I calculated the maximum zone-centre phonon frequency without LO shift and formation energy of 9 crystals that contain phosphorus with PET-OMat-S in UPET and list the results in the table below.

```
crystal          max. phonon at Γ, no LO shift (cm⁻¹)  formation energy (eV/atom)
InBSbP (P3m1)                                   757.2                       0.105
Ga2SbP (R-3m)                                   173.7                      −0.007
Ag3PS3 (R3c)                                    415.0                      −0.111
Ni3Sn2PCl (R3m)                                 411.7                      −0.298
Ni2AsP (C2/m)                                   346.5                      −0.357
Al5In3P8 (Cm)                                   436.9                      −0.468
TaMnP (P4/nmm)                                  393.4                      −0.729
ScCo3Rh3P4 (Pm)                                 468.6                      −0.821
Y2Sc3InP6 (Cm)                                  322.6                      −1.226
```

At the upper end of the formation energy values lies InBSbP with 0.105 eV/atom. At the lower end lies Y2Sc3InP6 with −1.226 eV/atom. In these data, knowing the maximum zone-centre phonon frequency without LO shift of a crystal says little about its formation energy.

Some of these crystals exist only on paper, and calculations like mine do not show whether all of them can be made.